**Crystals that contain fluorine: minimum direct gap and shear modulus**

Given: the minimum direct gap and shear modulus of 7 crystals that contain fluorine, as calculated with r2SCAN in VASP 6.6.1.

\begin{tabular}{lrrr}
\hline
crystal & structure & minimum direct gap (eV) & shear modulus (GPa) \\
\hline
RbF & zinc blende & 5.65 & 2 \\
K3SeF & Pm-3m & 2.95 & 16 \\
InF3 & R-3c & 5.11 & 22 \\
BiF3 & ReO3 type & 3.51 & 25 \\
MnF2 & P4\_2/mnm & 3.12 & 29 \\
FeF2 & P4\_2/mnm & 1.22 & 35 \\
ZrSF2 & P4/mmm & 1.61 & 44 \\
\hline
\end{tabular}

Of these, ZrSF2 has the highest shear modulus (44 GPa) and RbF the lowest shear modulus (2 GPa). Crystals with a larger minimum direct gap mostly have a lower shear modulus. BiF3 breaks this tendency: its minimum direct gap is larger than that of K3SeF (3.51 eV against 2.95 eV), yet its shear modulus is higher (25 GPa against 16 GPa).